**Calculated maximum zone-centre phonon frequency without LO shift, lattice parameter b, lattice parameter c and minimum optical phonon frequency of crystals of space group Fmm2 that contain selenium**

Calculated with SevenNet-l3i5 in SevenNet, the maximum zone-centre phonon frequency without LO shift, lattice parameter b, lattice parameter c and minimum optical phonon frequency of 6 crystals of space group Fmm2 that contain selenium are collected in the table below.

| crystal | max. phonon at Γ, no LO shift (cm⁻¹) | b (Å) | c (Å) | min. optical phonon at Γ (cm⁻¹) |
|---|---|---|---|---|
| CdCu2SiSe2S2 | 442.20 | 7.99 | 10.73 | 49 |
| Al4P2TeSe | 419.78 | 10.10 | 11.16 | -115 |
| Li2ZnGeSe2S2 | 375.88 | 7.86 | 11.73 | 72 |
| ZnAg2GeSe2S2 | 310.47 | 8.00 | 12.42 | 39 |
| ZnAu2GeSe2S2 | 282.03 | 8.11 | 12.11 | -41 |
| Ga2In2Te3Se | 227.35 | 12.13 | 12.02 | -25 |

In general, a higher minimum optical phonon frequency goes with a smaller lattice parameter b in this table. The tendency does not hold for Ga2In2Te3Se and Al4P2TeSe. Of the two, Ga2In2Te3Se has the higher minimum optical phonon frequency (-25 cm⁻¹ against -115 cm⁻¹), while its lattice parameter b is larger: 12.13 Å against 10.10 Å.

The 3 crystals that contain germanium have a mean lattice parameter b of 7.99 Å, the others one of 10.07 Å. The lattice parameter b ranges from 7.86 Å for Li2ZnGeSe2S2 to 12.13 Å for Ga2In2Te3Se. For reading the table: a negative phonon frequency represents an imaginary one. The presence of such a frequency means the structure is not stable in this form.